Using the unnamed code at the HISS level, I obtained the mean nearest-neighbour distance, band gap and density for 12 crystals with the wurtzite structure, as tabulated below.

\begin{tabular}{lrrr}
\hline
crystal & mean nearest-neighbour distance (Å) & band gap (eV) & density (g/cm³) \\
\hline
GaN & 1.932 & 4.2 & 6.2 \\
BAs & 2.052 & 2.1 & 5.3 \\
MgS & 2.444 & 5.1 & 2.1 \\
HgSe & 2.653 & 0.2 & 8.0 \\
CdSe & 2.644 & 2.0 & 5.6 \\
BP & 1.947 & 2.0 & 3.0 \\
MgO & 1.965 & 6.2 & 2.9 \\
BN & 1.549 & 7.3 & 3.6 \\
GaAs & 2.440 & 1.8 & 5.4 \\
CdO & 2.179 & 1.9 & 6.7 \\
BeO & 1.636 & 11.0 & 3.1 \\
ZnS & 2.334 & 4.0 & 4.1 \\
\hline
\end{tabular}

A larger band gap mostly goes along with a smaller mean nearest-neighbour distance in this set. An exception: MgS has a larger band gap than BP (5.1 eV against 2.0 eV), yet its mean nearest-neighbour distance of 2.444 Å is larger than the 1.947 Å of BP. Averaged over the 3 crystals that contain oxygen, the band gap is 6.4 eV. The remaining crystals average 3.2 eV.